Below are the calculated Debye temperature, mean nearest-neighbour distance and longitudinal speed of sound of 6 crystals that contain yttrium. All values come from PBE calculations in VASP. Calculations of this kind cannot tell whether each of these crystals can be prepared, and some of them exist only on paper.

```
crystal           elastic Debye temperature (K)  mean nearest-neighbour distance (Å)  longitudinal speed of sound (km/s)
Y2ScInN4 (C2/m)                             564                                 2.35                               7.020
YAl2InN4 (P-42m)                            481                                 2.01                               6.812
YGaO3 (R3c)                                 480                                 2.02                               6.046
YPbPSe (P4/mmm)                             273                                 2.96                               4.263
YBiO4 (I4_1/amd)                            253                                 2.07                               4.682
YAg (CsCl type)                             233                                 3.16                               3.914
```

Of the crystals listed, YAg has the largest mean nearest-neighbour distance (3.16 Å) and YAl2InN4 the smallest (2.01 Å). Crystals with a higher longitudinal speed of sound mostly have a smaller mean nearest-neighbour distance. Y2ScInN4 and YGaO3 run against this tendency. The longitudinal speed of sound is 7.020 km/s for Y2ScInN4 and 6.046 km/s for YGaO3, but the mean nearest-neighbour distance of Y2ScInN4, 2.35 Å, is larger than that of YGaO3, 2.02 Å.